The table below lists the outward shift of the neighbours and maximum shift of a host atom of 13 point defects in crystals that contain silicon, all calculated with PET-OMAD-S in UPET.

```
crystal   crystal structure                                                               defect  mean outward shift of neighbours (Å)  max. shift of a host atom (Å)
Si3Ge13                  Cm                         Ge vacancy (site 12 of 13), cell of 31 atoms                                 -0.58                           1.95
SiGe2C                 P3m1                 Ge vacancy (next to 3 Ge and 1 Si), cell of 31 atoms                                 -0.41                           0.44
Si7Ge3                  R3m                           Si vacancy (site 7 of 7), cell of 29 atoms                                 -0.41                           0.70
ZnSiSb2                 R3m          Si-on-Sb antisite (next to 1 Si and 3 Zn), cell of 28 atoms                                 -0.20                           0.21
Si11Ge5                  Pm                           Ge vacancy (site 2 of 5), cell of 31 atoms                                 -0.20                           0.42
Si3C                  P-4m2                                          C vacancy, cell of 31 atoms                                 -0.18                           0.29
TiPt3Si4                 Pm                           Si vacancy (site 3 of 4), cell of 31 atoms                                 -0.06                           0.30
HfTi3Si8               C222                           Ti vacancy (site 2 of 2), cell of 35 atoms                                 -0.04                           0.13
HfSiS                P4/nmm                                         Hf vacancy, cell of 23 atoms                                 -0.01                           0.09
TaSiAs               P4/nmm  As vacancy, +1% biaxial strain in the (001) plane, cell of 23 atoms                                  0.00                           0.06
HfReSi                P-62m                                  Hf-on-Re antisite, cell of 27 atoms                                  0.05                           0.07
Hf5Si2C3               R-3m                            C vacancy (site 2 of 2), cell of 29 atoms                                  0.10                           0.21
SiC                  P6_3mc                     Si-on-C antisite (site 1 of 2), cell of 32 atoms                                  0.24                           0.29
```

- Of all the crystals in the table, the Si-on-C antisite in SiC shows the largest outward shift of the neighbours (0.24 Å) and the Ge vacancy in Si3Ge13 the smallest (-0.58 Å).
- In general, a larger maximum shift of a host atom goes along with a smaller outward shift of the neighbours in this set.
- The tendency does not hold for every pair. The Si-on-C antisite in SiC has the larger maximum shift of a host atom (0.29 Å against 0.09 Å for the Hf vacancy in HfSiS), yet its outward shift of the neighbours of 0.24 Å is larger than that of the Hf vacancy in HfSiS, at -0.01 Å.